Collected here are the outward shift of the neighbours and gap between filled and empty levels of 8 oxygen vacancies. None of the values is taken from experiment, since each was obtained in a PBE calculation with VASP.

\begin{tabular}{lrrrr}
\hline
crystal & crystal structure & defect & mean outward shift of neighbours (Å) & gap between filled and empty levels (eV) \\
\hline
SrTi2PbO6 & Pmm2 & O vacancy (site 1 of 4), cell of 29 atoms & 0.078 & 0.00 \\
NbVO5 & Cm & O vacancy (next to 2 Nb and 1 V), cell of 27 atoms & -0.006 & 0.21 \\
GaInCdO4 & Imma & O vacancy (next to 1 Cd, 1 Ga and 2 In), cell of 27 atoms & -0.100 & 0.40 \\
AlInO3 & R32 & O vacancy (2-fold site), cell of 39 atoms & 0.285 & 1.42 \\
MgZnO2 & P4/mmm & O vacancy (next to 2 Mg and 4 Zn), +3\% biaxial strain in the (001) plane, cell of 31 atoms & -0.060 & 1.69 \\
MgAl4CdO8 & F-43m & O vacancy (next to 3 Al and 1 Cd), cell of 27 atoms & -0.107 & 2.03 \\
Ga2O3 & C2/m & O vacancy (site 1 of 3), cell of 29 atoms & -0.089 & 2.12 \\
Si3GeO8 & C2 & O vacancy (site 4 of 4), cell of 23 atoms & -0.312 & 4.49 \\
\hline
\end{tabular}

As a rule, though not without exceptions, the crystals with a larger outward shift of the neighbours are those with a smaller gap between filled and empty levels. Not all crystals follow the trend, as the O vacancy in AlInO3 and the O vacancy in NbVO5 show. The outward shift of the neighbours is larger for the O vacancy in AlInO3 (0.285 Å versus -0.006 Å), but the gap between filled and empty levels of the O vacancy in AlInO3, 1.42 eV, is larger than that of the O vacancy in NbVO5, 0.21 eV. The calculated outward shift of the neighbours reaches its largest value for the O vacancy in AlInO3, namely 0.285 Å, and its smallest for the O vacancy in Si3GeO8, namely -0.312 Å.